# Calculated lattice parameter b, minimum direct gap and volume per atom for crystals of space group Pmn2_1 that contain sulfur

This log entry collects the lattice parameter b, minimum direct gap and volume per atom of 9 crystals of space group Pmn2_1 that contain sulfur, calculated at the r2SCAN level in GPAW. Mean atomic mass comes from the chemical formula, not from the calculations.

```
crystal	b (Å)	minimum direct gap (eV)	mean atomic mass (u)	volume per atom (Å³)
Ga2SeS	9.19	2.170	63	24.6
CdAg2GeS4	7.11	1.042	66	23.0
Zn2SeS	6.75	2.193	60	20.9
Cu2ZnSnS4	6.62	0.419	55	19.9
AlCuS2	7.46	0.678	39	18.6
Cu3AsS4	6.42	0.176	49	18.2
Li2CdGeS4	6.88	2.805	41	21.4
GaCd2AgS4	6.93	1.549	66	23.5
Cd2SeS	8.49	1.158	84	27.0
```

Of all entries, Ga2SeS comes out with the largest lattice parameter b (9.19 Å) and Cu3AsS4 with the smallest lattice parameter b (6.42 Å). On the whole, volume per atom and lattice parameter b rise together. Where the volume per atom is larger, the lattice parameter b is mostly larger too. An exception is Li2CdGeS4 against AlCuS2. Its volume per atom is larger (21.4 Å³ against 18.6 Å³), yet its lattice parameter b is smaller (6.88 Å against 7.46 Å). Among the 3 crystals that contain selenium, the mean lattice parameter b comes to 8.14 Å, while the others have a mean of 6.90 Å.